The density, minimum direct gap and volume per atom of crystals that contain cadmium

Calculations with r2SCAN in VASP 6.6.1 gave the density, minimum direct gap and volume per atom of 12 crystals that contain cadmium. These values are collected in the table. Unlike the other columns, the mean atomic mass is fixed by the formula. It was not calculated.

| crystal | structure | density (g/cm³) | minimum direct gap (eV) | mean atomic mass (u) | volume per atom (Å³) |
|---|---|---|---|---|---|
| CdPb3Se4 | C2/m | 7.833 | 1.180 | 131.24 | 27.82 |
| CdTe | wurtzite | 5.646 | 1.200 | 120.00 | 35.30 |
| CdSnPbSe3 | P3m1 | 7.038 | 0.546 | 112.54 | 26.55 |
| Zn3CdTe4 | P-43m | 5.639 | 1.540 | 102.37 | 30.15 |
| InCdAgSiSe4 | I-4 | 4.889 | 1.228 | 84.88 | 28.83 |
| MgCdHg2S4 | Pmm2 | 5.529 | 1.048 | 83.27 | 25.01 |
| Cd6TeS5 | P31m | 4.950 | 1.395 | 80.20 | 26.90 |
| Cd8SeS7 | P2/m | 6.037 | 0.465 | 75.17 | 20.68 |
| CdPbO3 | R-3 | 8.648 | 0.253 | 73.52 | 14.12 |
| Mg2CdSe2S | Imm2 | 3.760 | 2.634 | 58.50 | 25.84 |
| MgZn3Cd2S6 | P31m | 4.023 | 2.350 | 53.14 | 21.93 |
| Zn7CdO8 | P3m1 | 5.846 | 0.559 | 43.63 | 12.39 |

In minimum direct gap, Mg2CdSe2S leads the table with 2.634 eV. CdPbO3 comes last with 0.253 eV. The minimum direct gap tends to fall as the density rises. It is mostly smaller where the density is higher. CdPb3Se4 is an exception. Its density is higher than that of Cd8SeS7, 7.833 g/cm³ against 6.037 g/cm³. Yet its minimum direct gap is larger, 1.180 eV against 0.465 eV. The tendency fails for CdTe and MgCdHg2S4 too. With 5.646 g/cm³ against 5.529 g/cm³, CdTe has the higher density. Its minimum direct gap, 1.200 eV, is larger than the 1.048 eV found for MgCdHg2S4. 3 crystals in the table contain magnesium. Their mean minimum direct gap is 2.011 eV. The others average 0.930 eV.